**Crystals of space group I4/mmm: volumes per atom**

Calculations with PBE in VASP gave the volumes per atom of 10 crystals of space group I4/mmm, which are listed here. The mean atomic mass in the table is taken from the chemical formula, not from the calculations.

| crystal | mean atomic mass (u) | volume per atom (Å³) |
|---|---|---|
| MoH3 | 25 | 5.8 |
| Ti2WSi4 | 56 | 14.1 |
| Pb3TeSe2 | 151 | 32.0 |
| NaHf2 | 127 | 25.2 |
| TiTl2 | 152 | 23.7 |
| Co | 59 | 10.9 |
| Nb | 93 | 18.4 |
| Li3B4 | 9 | 10.2 |
| In4B2As | 79 | 24.3 |
| Zr | 91 | 23.1 |

At 32.0 Å³, the volume per atom of Pb3TeSe2 is the largest in the set. That of MoH3, 5.8 Å³, is the smallest. In most cases, a larger volume per atom goes with a higher mean atomic mass. NaHf2 and TiTl2 run against this tendency: NaHf2 has the larger volume per atom (25.2 Å³ against 23.7 Å³), yet its mean atomic mass is lower (127 u against 152 u).